Computed values for crystals that contain oxygen: density, minimum direct gap, effective hole mass and effective electron mass

The following table gives calculated values for 9 crystals that contain oxygen: the density, minimum direct gap, effective hole mass and effective electron mass, obtained with r2SCAN in VASP 6.6.1.

| crystal | density (g/cm³) | minimum direct gap (eV) | hole mass (mₑ) | electron mass (mₑ) |
|---|---|---|---|---|
| VGaO4 (Cmmm) | 5.186 | 0.677 | 1.7 | 0.82 |
| ZrGeO4 (P2_1/c) | 5.725 | 3.167 | 1.9 | 0.80 |
| HfSi3O8 (P3m1) | 2.757 | 5.052 | 1.6 | 0.69 |
| PtSnO4 (P2/m) | 9.046 | 0.491 | 1.6 | 0.62 |
| LiLaTa2O7 (I-4m2) | 6.941 | 2.996 | 1.5 | 0.54 |
| CaLi2Ta2O7 (I4/mmm) | 6.255 | 3.135 | 1.6 | 0.45 |
| MgHg7O8 (Cm) | 9.883 | 0.458 | 1.7 | 0.43 |
| CuAgBi2O4 (P-6m2) | 7.599 | 1.576 | 1.6 | 0.43 |
| Zr2SnPbO6 (Pmm2) | 6.902 | 2.017 | 0.6 | 0.36 |

There is a general trend in the table. When the density is higher, the minimum direct gap is in most cases smaller. The trend does not hold for LiLaTa2O7 and VGaO4. Although LiLaTa2O7 has the higher density, 6.941 g/cm³ compared with 5.186 g/cm³, its minimum direct gap of 2.996 eV is larger than that of VGaO4, 0.677 eV. The density ranges from 2.757 g/cm³ for HfSi3O8 to 9.883 g/cm³ for MgHg7O8.